What follows is a table of 14 crystals that contain oxygen together with their mean nearest-neighbour distance, density and formation energy. The values are not measured but calculated, using SevenNet-l3i5+D3(BJ) as implemented in SevenNet. The mean atomic mass is listed alongside the calculated values, although it follows simply from the composition given by the formula.

```
crystal	structure	mean nearest-neighbour distance (Å)	density (g/cm³)	formation energy (eV/atom)	mean atomic mass (u)
ScIn3O6	R-3	2.115	6.34	-2.1262	48.5
Ba3Ta2O8	R-3m	2.045	6.49	-3.0134	69.4
ZrGe2O6	Immm	1.989	6.04	-1.8233	36.9
SiSn3O8	C2/m	1.909	6.36	-1.9264	42.7
ZrHfO4	Pmmn	2.078	8.20	-3.4760	55.6
Sr2ZrTiO6	Pmm2	2.091	5.05	-3.2388	41.0
TiSi3O8	Immm	1.788	4.25	-2.7569	21.7
HfSiSn2O8	Cmm2	1.918	7.05	-2.3738	47.7
ZnSnO2	Cm	2.079	5.45	-1.2608	54.0
H6C8O	P2_1	1.181	1.34	-0.0910	7.9
ZrTiO4	I-4m2	1.993	4.29	-3.1747	33.8
SrZrO3	P4mm	2.187	5.15	-3.2757	45.4
LiGeBO4	I-4	1.595	3.62	-2.1449	22.1
HfTi3O8	Immm	1.966	5.65	-3.1680	37.5
```

A tendency can be seen between the two properties, in that a larger mean nearest-neighbour distance usually comes with a higher mean atomic mass. The tendency does not hold everywhere. Compared with Ba3Ta2O8, SrZrO3 has the larger mean nearest-neighbour distance (2.187 Å against 2.045 Å) but a mean atomic mass that is lower, 45.4 u against 69.4 u. The mean nearest-neighbour distances range from 1.181 Å for H6C8O up to 2.187 Å for SrZrO3.